# Calculated formation energy, volume per atom and density of crystals of space group C2/m

Below are the formation energy, volume per atom and density of 18 crystals of space group C2/m. They were calculated with PET-OMat-S. The program was UPET. Mean atomic mass comes directly from the formula. The calculations do not produce it.

| crystal | mean atomic mass (u) | formation energy (eV/atom) | volume per atom (Å³) | density (g/cm³) |
|---|---|---|---|---|
| Sc2AlN3 | 26.49 | -1.65 | 10.59 | 4.2 |
| TiVCr4C4 | 35.48 | -0.30 | 9.83 | 6.0 |
| Sc4InN5 | 36.47 | -1.51 | 11.82 | 5.1 |
| Zr2TiN3 | 45.39 | -1.76 | 11.33 | 6.7 |
| Y3Ga4N7 | 45.98 | -0.73 | 12.36 | 6.2 |
| Si5Pb | 57.94 | 0.20 | 23.33 | 4.1 |
| Zr2PtSnS8 | 62.73 | -0.92 | 23.15 | 4.5 |
| MnPtS2 | 78.53 | -0.37 | 18.10 | 7.2 |
| TaCo5 | 79.27 | -0.07 | 11.78 | 11.2 |
| SiGeSn2 | 84.53 | 0.10 | 28.54 | 4.9 |
| Ge3Sn2Se5 | 85.02 | -0.29 | 24.83 | 5.7 |
| In4Cu | 104.57 | 0.08 | 23.78 | 7.3 |
| ZnNi3Pt2 | 105.27 | -0.18 | 12.94 | 13.5 |
| Ni4Pt3 | 117.14 | -0.04 | 13.08 | 14.9 |
| In2Ag2Au3Bi3 | 166.32 | 0.01 | 25.16 | 11.0 |
| RhIr3 | 169.89 | -0.02 | 14.38 | 19.6 |
| CuAu4 | 170.29 | -0.02 | 16.80 | 16.8 |
| Ta2W3 | 182.68 | -0.07 | 16.88 | 18.0 |

Among these crystals, the density is highest for RhIr3 (19.6 g/cm³). It is lowest for Si5Pb (4.1 g/cm³). The table shows a tendency. The mean atomic mass mostly grows with the density.

Zr2TiN3 and SiGeSn2 form an exception. Zr2TiN3 has the higher density of the two, with 6.7 g/cm³ against 4.9 g/cm³. Its mean atomic mass, however, is lower, with 45.39 u against 84.53 u. Why is SiGeSn2 the less dense crystal? Its atoms are heavier than those of Zr2TiN3. But they also occupy more space, with 28.54 Å³ per atom against 11.33 Å³. Density equals mean atomic mass over volume per atom. The larger volume outweighs the larger mass. Another counterexample involves TiVCr4C4 and Si5Pb. Of the two, TiVCr4C4 has the higher density: 6.0 g/cm³, while Si5Pb has 4.1 g/cm³. Still, TiVCr4C4 has a mean atomic mass of 35.48 u, which is lower than the 57.94 u of Si5Pb. The lower density of Si5Pb comes from the room its atoms take up. Its volume per atom is 23.33 Å³, against 9.83 Å³ for TiVCr4C4. This holds although Si5Pb has the heavier atoms. Density is the ratio of mean atomic mass to volume per atom.